# Mean nearest-neighbour distance, effective electron mass and effective hole mass of crystals that contain nitrogen

PBE calculations in VASP 6.6.1 gave the mean nearest-neighbour distance, effective electron mass and effective hole mass listed here for 17 crystals that contain nitrogen.

```
crystal            mean nearest-neighbour distance (Å)  electron mass (mₑ)  hole mass (mₑ)
LaSc2In2N5 (R3m)                                2.3382               0.655           0.615
Sc4Al2InN7 (R3m)                                2.1948               0.477           0.630
MgGeSn2N4 (C2)                                  2.0444               0.462           0.836
MgPbC2N4 (C2/m)                                 1.5296               0.435           0.441
ZnGeN2 (R-3m)                                   2.1016               0.430           0.641
Nb3Al3N8 (R-3m)                                 1.9853               0.410           0.605
ScAlGa2N4 (R3m)                                 2.1265               0.369           0.685
Sc4AlGaN6 (Pmmn)                                2.1671               0.355           0.414
Sc3Al3In2N8 (Pm)                                1.9903               0.287           0.679
Al2GaN3 (P3m1)                                  1.9121               0.275           0.712
Al3GaIn2N6 (P1)                                 1.9552               0.209           0.521
Al2Ga2P3N (Cm)                                  2.1282               0.199           0.319
ScAlIn2N4 (Cm)                                  2.0204               0.177           1.405
Al3Ga3In2N8 (Cm)                                1.9474               0.170           0.528
ZnGeN2 (Pna2_1)                                 1.9194               0.168           0.447
Y2AlGaIn2N6 (Pm)                                2.2303               0.162           0.711
Sr6BiAsN2 (Fm-3m)                               2.8112               0.116           0.144
```

The effective electron mass does not follow the effective hole mass in any clear way here. The largest effective hole mass belongs to ScAlIn2N4 (1.405 mₑ), the smallest to Sr6BiAsN2 (0.144 mₑ).